## Calculated density of states near the Fermi level and maximum atomic spin moment for crystals of four elements

This table lists the density of states near the Fermi level and maximum atomic spin moment of 6 crystals of four elements, as calculated with PBEsol in SIESTA 5.4.2. No calculation is involved in the mean atomic mass, which is taken from the formula.

| crystal | structure | DOS within 0.2 eV of the Fermi level (states/eV per atom) | mean atomic mass (u) | max. spin moment of an atom (μB) |
|---|---|---|---|---|
| Mn3Cu3Sb2As | P3m1 | 0.48 | 74.88 | 4.0 |
| Fe5Co2Pd2Pt | Amm2 | 0.75 | 80.50 | 2.9 |
| Cs2NaVCl6 | Fm-3m | 0.74 | 55.25 | 2.0 |
| Mn3Sn2IN | R3m | 0.62 | 77.59 | 1.8 |
| Al5Co2NiCu2 | P4mm | 0.38 | 43.86 | 0.4 |
| Sr2MgReO6 | Fm-3m | 0.44 | 48.17 | 0.1 |

Maximum atomic spin moment and mean atomic mass tend to rise together here: a higher mean atomic mass mostly comes with a larger maximum atomic spin moment. Compared with Mn3Cu3Sb2As, Fe5Co2Pd2Pt has the higher mean atomic mass (80.50 u against 74.88 u), yet its maximum atomic spin moment, at 2.9 μB against 4.0 μB, is smaller. Of all entries, Mn3Cu3Sb2As has the largest maximum atomic spin moment, at 4.0 μB, and Sr2MgReO6 the smallest, at 0.1 μB.